# Maximum zone-centre phonon frequency without LO shift and mean nearest-neighbour distance for a set of crystals that contain selenium

Below you will find 13 crystals that contain selenium, together with their maximum zone-centre phonon frequency without LO shift and mean nearest-neighbour distance. These numbers were calculated using tblite and GFN1-xTB. Unlike the other columns, the mean atomic mass is simply worked out from the formula of each crystal.

```
crystal,"max. phonon at Γ, no LO shift (cm⁻¹)",mean nearest-neighbour distance (Å),mean atomic mass (u)
CdPb4Se5 (I-4m2),184,2.8308,133.6
WSe2 (P6_3/mmc),311,2.5197,113.9
W2Mo2TeSe7 (P3m1),305,2.5627,103.3
WSeS (P-3m1),426,2.4531,98.3
TaMo3Se8 (P-6m2),292,2.5809,91.7
TiWMo2Se8 (P-6m2),296,2.5456,87.9
TaW3SeS7 (P3m1),449,2.4312,86.3
NbMo3Se8 (Pmm2),290,2.5582,84.4
Zr2CuSe4 (spinel),249,2.5400,80.3
ZrTi3Se8 (C222),260,2.4841,72.2
TiSe (WC type),204,2.6451,63.4
Nb2Mo2SeS7 (P3m1),396,2.4536,56.8
Be4Se3S (P-43m),637,2.1729,38.1
```

There is a tendency here: the larger the mean nearest-neighbour distance, the lower the maximum zone-centre phonon frequency without LO shift. It does not hold for every pair. Compared with ZrTi3Se8, W2Mo2TeSe7 has the larger mean nearest-neighbour distance (2.5627 Å against 2.4841 Å), yet its maximum zone-centre phonon frequency without LO shift of 305 cm⁻¹ is higher than the 260 cm⁻¹ of ZrTi3Se8. Comparing TaMo3Se8 with Zr2CuSe4 gives another counter-example. Of the two, TaMo3Se8 has the larger mean nearest-neighbour distance, 2.5809 Å rather than 2.5400 Å, and yet the maximum zone-centre phonon frequency without LO shift of TaMo3Se8, 292 cm⁻¹, is higher than the 249 cm⁻¹ found for Zr2CuSe4.